Calculated band gap, surface energy and mean nearest-neighbour distance of films that contain oxygen

The table lists the band gap, surface energy and mean nearest-neighbour distance of 13 films that contain oxygen, all calculated with r2SCAN in the unnamed code.

```json
[
  {"crystal": "ZrO2(010)", "crystal structure": "Pca2_1", "film": "5.1 Å", "band gap (eV)": 3.84, "surface energy (J/m²)": 1.7, "mean nearest-neighbour distance (Å)": 2.0116},
  {"crystal": "LiTiO2(11-20)", "crystal structure": "R-3m", "film": "5.8 Å", "band gap (eV)": 0.00, "surface energy (J/m²)": 1.9, "mean nearest-neighbour distance (Å)": 1.9287},
  {"crystal": "Y2Hf2O7(010)", "crystal structure": "C2/m", "film": "14.1 Å", "band gap (eV)": 4.11, "surface energy (J/m²)": 1.4, "mean nearest-neighbour distance (Å)": 2.0071},
  {"crystal": "Mg3Zn2O5(100)", "crystal structure": "C2/m", "film": "8.6 Å", "band gap (eV)": 0.00, "surface energy (J/m²)": 2.9, "mean nearest-neighbour distance (Å)": 1.9713},
  {"crystal": "Na3BiO4(100)", "crystal structure": "I-42m", "film": "5.2 Å", "band gap (eV)": 2.21, "surface energy (J/m²)": 0.7, "mean nearest-neighbour distance (Å)": 2.0672},
  {"crystal": "HfO2(110)", "crystal structure": "Pca2_1", "film": "3.6 Å", "band gap (eV)": 4.76, "surface energy (J/m²)": 1.3, "mean nearest-neighbour distance (Å)": 1.9755},
  {"crystal": "WO2(100)", "crystal structure": "rutile", "film": "5.0 Å", "band gap (eV)": 0.00, "surface energy (J/m²)": 2.0, "mean nearest-neighbour distance (Å)": 1.9374},
  {"crystal": "CdSn2O3(100)", "crystal structure": "C2/m", "film": "13.7 Å", "band gap (eV)": 1.43, "surface energy (J/m²)": 0.6, "mean nearest-neighbour distance (Å)": 2.1309},
  {"crystal": "ZnCdO2(11-20)", "crystal structure": "P3m1", "film": "10.1 Å", "band gap (eV)": 0.99, "surface energy (J/m²)": 0.8, "mean nearest-neighbour distance (Å)": 1.9834},
  {"crystal": "CuScO2(11-20)", "crystal structure": "P6_3/mmc", "film": "6.4 Å", "band gap (eV)": 2.52, "surface energy (J/m²)": 1.1, "mean nearest-neighbour distance (Å)": 1.8620},
  {"crystal": "Ba2Cu3O5(100)", "crystal structure": "Cmmm", "film": "5.9 Å", "band gap (eV)": 0.00, "surface energy (J/m²)": 0.7, "mean nearest-neighbour distance (Å)": 2.0229},
  {"crystal": "TiO2(001)", "crystal structure": "I4_1/amd", "film": "4.9 Å", "band gap (eV)": 2.21, "surface energy (J/m²)": 1.3, "mean nearest-neighbour distance (Å)": 1.9177},
  {"crystal": "LaTiO3(100)", "crystal structure": "Pnma", "film": "5.6 Å", "band gap (eV)": 0.00, "surface energy (J/m²)": 1.2, "mean nearest-neighbour distance (Å)": 2.0070}
]
```

Across this set, the surface energy does not follow the band gap in any clear way.